Below are 16 crystals of space group Cmmm. We calculated their formation energy and Fermi velocity with PBE, using the unnamed code. The mean atomic mass is not a calculated result. It follows from the formula.

```json
[
  {"crystal": "TiV", "formation energy (eV/atom)": 0.1210, "mean Fermi velocity (×10⁵ m/s)": 2.859, "mean atomic mass (u)": 49},
  {"crystal": "Fe3Co", "formation energy (eV/atom)": -0.0109, "mean Fermi velocity (×10⁵ m/s)": 3.596, "mean atomic mass (u)": 57},
  {"crystal": "FeCo", "formation energy (eV/atom)": -0.0145, "mean Fermi velocity (×10⁵ m/s)": 3.765, "mean atomic mass (u)": 57},
  {"crystal": "MnCo3", "formation energy (eV/atom)": 0.1119, "mean Fermi velocity (×10⁵ m/s)": 2.176, "mean atomic mass (u)": 58},
  {"crystal": "TiNb", "formation energy (eV/atom)": 0.0362, "mean Fermi velocity (×10⁵ m/s)": 3.464, "mean atomic mass (u)": 70},
  {"crystal": "TiMo", "formation energy (eV/atom)": -0.0802, "mean Fermi velocity (×10⁵ m/s)": 4.335, "mean atomic mass (u)": 72},
  {"crystal": "NbMn", "formation energy (eV/atom)": 0.0899, "mean Fermi velocity (×10⁵ m/s)": 3.787, "mean atomic mass (u)": 74},
  {"crystal": "MnRu3", "formation energy (eV/atom)": 0.3985, "mean Fermi velocity (×10⁵ m/s)": 3.181, "mean atomic mass (u)": 90},
  {"crystal": "TiTa", "formation energy (eV/atom)": 0.0653, "mean Fermi velocity (×10⁵ m/s)": 3.409, "mean atomic mass (u)": 114},
  {"crystal": "In3Sn", "formation energy (eV/atom)": 0.0089, "mean Fermi velocity (×10⁵ m/s)": 9.683, "mean atomic mass (u)": 116},
  {"crystal": "TaMn", "formation energy (eV/atom)": 0.0529, "mean Fermi velocity (×10⁵ m/s)": 4.062, "mean atomic mass (u)": 118},
  {"crystal": "MnW", "formation energy (eV/atom)": 0.1153, "mean Fermi velocity (×10⁵ m/s)": 4.563, "mean atomic mass (u)": 119},
  {"crystal": "TaMo", "formation energy (eV/atom)": -0.0960, "mean Fermi velocity (×10⁵ m/s)": 6.495, "mean atomic mass (u)": 138},
  {"crystal": "WMo", "formation energy (eV/atom)": 0.0014, "mean Fermi velocity (×10⁵ m/s)": 7.569, "mean atomic mass (u)": 140},
  {"crystal": "W3Mo", "formation energy (eV/atom)": 0.0032, "mean Fermi velocity (×10⁵ m/s)": 7.335, "mean atomic mass (u)": 162},
  {"crystal": "TaW", "formation energy (eV/atom)": -0.0573, "mean Fermi velocity (×10⁵ m/s)": 6.255, "mean atomic mass (u)": 182}
]
```

- In3Sn has the highest Fermi velocity in the table, with 9.683 ×10⁵ m/s. MnCo3 has the lowest Fermi velocity, with 2.176 ×10⁵ m/s.
- Compare the Fermi velocity and mean atomic mass columns. Mostly, where the Fermi velocity is higher, the mean atomic mass is higher too.
- Take FeCo and MnRu3. The Fermi velocity of FeCo is higher (3.765 ×10⁵ m/s vs. 3.181 ×10⁵ m/s), but its mean atomic mass is lower (57 u vs. 90 u). This goes against the trend.